# A table of mean nearest-neighbour distance, electron affinity and band gap for films that contain nitrogen

The table lists the mean nearest-neighbour distance, electron affinity and band gap of 9 films that contain nitrogen, which I calculated with PBE in Quantum ESPRESSO.

```json
[
  {"crystal": "SrMg2N2(11-20)", "crystal structure": "P-3m1", "film": "7.3 Å", "mean nearest-neighbour distance (Å)": 2.19, "electron affinity (eV)": 2.70, "band gap (eV)": 0.67},
  {"crystal": "Ga3AsPN(11-20)", "crystal structure": "P3m1", "film": "7.5 Å", "mean nearest-neighbour distance (Å)": 2.16, "electron affinity (eV)": 4.30, "band gap (eV)": 0.97},
  {"crystal": "TaNO(001)", "crystal structure": "P2_1/c", "film": "7.7 Å", "mean nearest-neighbour distance (Å)": 1.94, "electron affinity (eV)": 4.84, "band gap (eV)": 2.00},
  {"crystal": "InAlN2(11-20)", "crystal structure": "R3m", "film": "10.0 Å", "mean nearest-neighbour distance (Å)": 1.93, "electron affinity (eV)": 4.33, "band gap (eV)": 0.84},
  {"crystal": "AlN(0001)", "crystal structure": "P6_3/mmc", "film": "8.4 Å", "mean nearest-neighbour distance (Å)": 1.92, "electron affinity (eV)": 2.15, "band gap (eV)": 3.25},
  {"crystal": "ZnGeN2(010)", "crystal structure": "Pna2_1", "film": "16.2 Å", "mean nearest-neighbour distance (Å)": 1.90, "electron affinity (eV)": 4.44, "band gap (eV)": 1.54},
  {"crystal": "GaAlN2(100)", "crystal structure": "Pmn2_1", "film": "6.3 Å", "mean nearest-neighbour distance (Å)": 1.85, "electron affinity (eV)": 3.63, "band gap (eV)": 2.21},
  {"crystal": "Si2GeN4(010)", "crystal structure": "P2_1/m", "film": "7.5 Å", "mean nearest-neighbour distance (Å)": 1.72, "electron affinity (eV)": 4.85, "band gap (eV)": 0.98},
  {"crystal": "BN(11-20)", "crystal structure": "wurtzite", "film": "11.5 Å", "mean nearest-neighbour distance (Å)": 1.52, "electron affinity (eV)": 2.70, "band gap (eV)": 4.01}
]
```

At the top of the range in band gap is BN(11-20) with 4.01 eV, at the bottom SrMg2N2(11-20) with 0.67 eV. Most crystals with a larger mean nearest-neighbour distance have a smaller band gap. AlN(0001) and Si2GeN4(010) go against this. AlN(0001) has the larger mean nearest-neighbour distance of the two (1.92 Å against 1.72 Å), but its band gap of 3.25 eV is larger than the 0.98 eV of Si2GeN4(010). InAlN2(11-20) and AlN(0001) are almost equal in mean nearest-neighbour distance, at 1.93 Å and 1.92 Å. Their band gaps, 0.84 eV and 3.25 eV, are clearly apart.